# Surface energy, band gap and mean nearest-neighbour distance in films that contain zinc

This table covers 8 films that contain zinc. Its columns hold the surface energy, band gap and mean nearest-neighbour distance, which we obtain from PBEsol+D3 calculations in SIESTA.

<table>
<tr><th>crystal</th><th>crystal structure</th><th>film</th><th>surface energy (J/m²)</th><th>band gap (eV)</th><th>mean nearest-neighbour distance (Å)</th></tr>
<tr><td>ZnHg2Te3(010)</td><td>Imm2</td><td>20.6 Å</td><td>0.4</td><td>0.62</td><td>2.697</td></tr>
<tr><td>Zn3Te2Se(11-20)</td><td>P3m1</td><td>8.5 Å</td><td>0.5</td><td>1.94</td><td>2.520</td></tr>
<tr><td>MgZnSe2(11-20)</td><td>R3m</td><td>8.2 Å</td><td>0.7</td><td>2.49</td><td>2.451</td></tr>
<tr><td>ZnS(110)</td><td>zinc blende</td><td>3.9 Å</td><td>0.7</td><td>3.19</td><td>2.262</td></tr>
<tr><td>ZnF2(110)</td><td>rutile</td><td>6.8 Å</td><td>0.8</td><td>3.73</td><td>1.968</td></tr>
<tr><td>Zn2CdO3(110)</td><td>Cmc2_1</td><td>10.1 Å</td><td>1.4</td><td>0.92</td><td>1.969</td></tr>
<tr><td>K2Zn6O7(110)</td><td>P4_2/mnm</td><td>7.7 Å</td><td>1.5</td><td>0.00</td><td>2.003</td></tr>
<tr><td>ZnO(110)</td><td>zinc blende</td><td>4.8 Å</td><td>1.6</td><td>1.75</td><td>1.899</td></tr>
</table>

On the whole, the crystals with the higher surface energy have the smaller mean nearest-neighbour distance. K2Zn6O7(110) and ZnF2(110) break the tendency. The surface energy is higher for K2Zn6O7(110) (1.5 J/m², against 0.8 J/m²), while the mean nearest-neighbour distance is larger for K2Zn6O7(110) (2.003 Å, against 1.968 Å). The mean surface energy comes to 1.5 J/m² for the 3 crystals that contain oxygen, against 0.6 J/m² for the rest.